# Calculated values of band gap and mean nearest-neighbour distance for single layers

We calculated the band gap and mean nearest-neighbour distance of 10 single layers with r2SCAN+rVV10, running VASP 6.6.1, and the values are set out in the table below.

```
crystal,band gap (eV),mean nearest-neighbour distance (Å)
SnPbO2,3.0,2.230
HfSe2,1.0,2.666
Ge2BiSbSe5,0.8,2.803
WMo3O12,0.4,1.794
ZrMoTe2Se2,0.0,2.664
In2GeTe4,0.0,2.902
Al3GaSbN3,0.0,2.008
TaSeS,0.0,2.512
ZrSiTe,0.0,2.783
MoSnSe2S2,0.0,2.494
```

In this table, knowing the band gap of a crystal said little about its mean nearest-neighbour distance. Of all the crystals listed, In2GeTe4 had the largest mean nearest-neighbour distance and WMo3O12 the smallest.